Selected crystals that contain niobium: calculated Poisson's ratio and Young's modulus

Listed below are 14 crystals that contain niobium with their Poisson's ratio and Young's modulus. All values were computed with PET-MAD-S 1.6 using UPET.

```
crystal,Poisson's ratio,Young's modulus (GPa)
HfNb2MoC4 (C2/m),0.2644,398.7
HfNbW2Mo2 (Imm2),0.3208,207.0
Nb3VN5 (Cm),0.2526,332.3
Hf5NbC6 (C2/m),0.2005,417.3
Nb5MoN6 (P-31m),0.2095,503.4
NbMo3C2N2 (Pm),0.2447,448.7
TaNbC2 (Fd-3m),0.2625,327.9
NbIr3 (Cu3Au type),0.2039,479.1
TaNb5AsP5 (Cm),0.2575,242.1
Nb6Si2CN3 (Amm2),0.3021,240.8
NbV2C3 (Immm),0.2567,363.0
Ta2Nb2CN3 (Cmmm),0.3017,339.6
NbMo (Cmmm),0.3285,149.2
TaNb2Si3C6 (P3m1),0.2667,289.5
```

No crystal in the table exceeds Nb5MoN6 in Young's modulus (503.4 GPa), and none falls below NbMo (149.2 GPa). Crystals with a higher Young's modulus tend to have a lower Poisson's ratio. The trend does not hold for Ta2Nb2CN3 relative to TaNb5AsP5: Young's modulus 339.6 GPa against 242.1 GPa, Poisson's ratio 0.3017 against 0.2575. The crystal with the higher Young's modulus thus has the higher Poisson's ratio. HfNb2MoC4 and Nb3VN5 also depart from the tendency. HfNb2MoC4 has the higher Young's modulus (398.7 GPa against 332.3 GPa), but its Poisson's ratio, 0.2644, is higher than that of Nb3VN5, 0.2526. These results do not establish that every crystal listed can be made. Some of the crystals exist only on paper.